We calculated the band gaps of 8 crystals of four elements. The method was rev-vdW-DF2, and the runs were done in CP2K 2026.2. Before these calculations, the crystal structures had been relaxed. The method for that was r2SCAN. Keep in mind that the mean atomic mass is not computed. It is fixed by the formula.

| crystal | mean atomic mass (u) | band gap (eV) |
|---|---|---|
| PtIrWMo (Pmmm) | 166.8 | 0.00 |
| Sn4PbTe4Se (I4/mmm) | 127.1 | 0.00 |
| Al2Ga3InSb6 (Cm) | 92.4 | 0.00 |
| Ba4Zr3HfS12 (P-1) | 69.3 | 1.04 |
| Ti2Mo2SiGe (P4mm) | 64.7 | 0.00 |
| TiSn3Se2S6 (C2) | 62.9 | 0.16 |
| YAlIn2N4 (C2/m) | 50.2 | 0.97 |
| Zr2HfTiO8 (I-42m) | 44.7 | 3.42 |

Now compare the band gap with the mean atomic mass. Crystals whose band gap is larger mostly have a lower mean atomic mass. This is a tendency, not a strict rule. Not every pair follows this. For Ba4Zr3HfS12, the band gap is 1.04 eV, above the 0.16 eV of TiSn3Se2S6. But the mean atomic mass of Ba4Zr3HfS12 is 69.3 u, which is higher than the 62.9 u of TiSn3Se2S6.